### Computed maximum shift of a host atom and outward shift of the neighbours across a set of germanium vacancies in crystals that contain tin

Listed here are 11 germanium vacancies in crystals that contain tin together with their maximum shift of a host atom and outward shift of the neighbours, which were obtained from GFN1-xTB calculations in tblite 0.8.0.

\begin{tabular}{lrrrr}
\hline
crystal & crystal structure & defect & max. shift of a host atom (Å) & mean outward shift of neighbours (Å) \\
\hline
Si4Ge3Sn & P3m1 & Ge vacancy (next to 4 Si), cell of 31 atoms & 0.398 & -0.23 \\
Si4Ge2SnC3 & P3m1 & Ge vacancy (4-fold site), cell of 29 atoms & 0.531 & -0.45 \\
Si3Ge2Sn & Imm2 & Ge vacancy (next to 2 Ge and 2 Sn), cell of 29 atoms & 0.554 & -0.31 \\
Ge5Sn & P3m1 & Ge vacancy (site 5 of 5), cell of 23 atoms & 0.593 & -0.40 \\
SiGe3Sn2 & P3m1 & Ge vacancy (next to 1 Ge and 3 Sn), cell of 23 atoms & 0.606 & -0.42 \\
SiGe2Sn3 & P3m1 & Ge vacancy (next to 1 Ge and 3 Sn), cell of 23 atoms & 0.666 & -0.55 \\
GeSn & P-3m1 & Ge vacancy (next to 1 Ge and 3 Sn), cell of 31 atoms & 0.820 & -0.69 \\
Si4Ge5Sn & R3m & Ge vacancy (site 3 of 5), cell of 29 atoms & 2.025 & -0.51 \\
Si6Ge7Sn & R3m & Ge vacancy (site 7 of 7), cell of 41 atoms & 2.068 & -0.63 \\
Si6Ge5Sn & P3m1 & Ge vacancy (site 4 of 5), cell of 35 atoms & 2.334 & -0.61 \\
Si3Ge3Sn2 & Pm & Ge vacancy (next to 2 Ge and 2 Si), cell of 31 atoms & 2.775 & -0.71 \\
\hline
\end{tabular}

Among these crystals, the Ge vacancy in Si4Ge3Sn has the largest outward shift of the neighbours, -0.23 Å, and the Ge vacancy in Si3Ge3Sn2 the smallest outward shift of the neighbours, -0.71 Å. There is a general tendency for the outward shift of the neighbours to be smaller where the maximum shift of a host atom is larger. This does not hold for the Ge vacancy in Ge5Sn compared with the Ge vacancy in Si4Ge2SnC3. With a larger maximum shift of a host atom, 0.593 Å versus 0.531 Å, the Ge vacancy in Ge5Sn nonetheless has a larger outward shift of the neighbours, -0.40 Å versus -0.45 Å.